Elastic constant C44, elastic constant C11 and elastic constant C12 for a set of elemental crystals

I ran PET-OMat-S calculations in UPET for 10 elemental crystals, and the table below gives the elastic constant C44, elastic constant C11 and elastic constant C12 that came out of them.

\begin{tabular}{lrrr}
\hline
crystal & C44 (GPa) & C11 (GPa) & C12 (GPa) \\
\hline
Rb (fcc) & 2.8 & 4.8 & 2.37 \\
Bi (R-3m) & 6.7 & 54.2 & 21.13 \\
Sc (hcp) & 26.4 & 79.3 & 35.63 \\
Mg (bcc) & 31.0 & 32.5 & 35.84 \\
Al (P6\_3/mmc) & 21.0 & 121.8 & 56.94 \\
Al (hcp) & 4.6 & 121.7 & 69.34 \\
Hf (P6/mmm) & 41.0 & 173.5 & 73.81 \\
Zr (hcp) & 28.2 & 121.9 & 76.35 \\
Cu (hcp) & 41.0 & 212.1 & 123.31 \\
Re (hcp) & 140.9 & 516.2 & 254.25 \\
\hline
\end{tabular}

The highest elastic constant C11 belongs to Re and the lowest elastic constant C11 belongs to Rb, with values of 516.2 GPa and 4.8 GPa. The elastic constant C12 follows the elastic constant C11 fairly well, in the sense that crystals whose elastic constant C11 is higher mostly have a higher elastic constant C12 too. Bi and Mg go against the trend. With an elastic constant C11 of 54.2 GPa, Bi lies above Mg at 32.5 GPa, while its elastic constant C12 is lower, at 21.13 GPa against 35.84 GPa.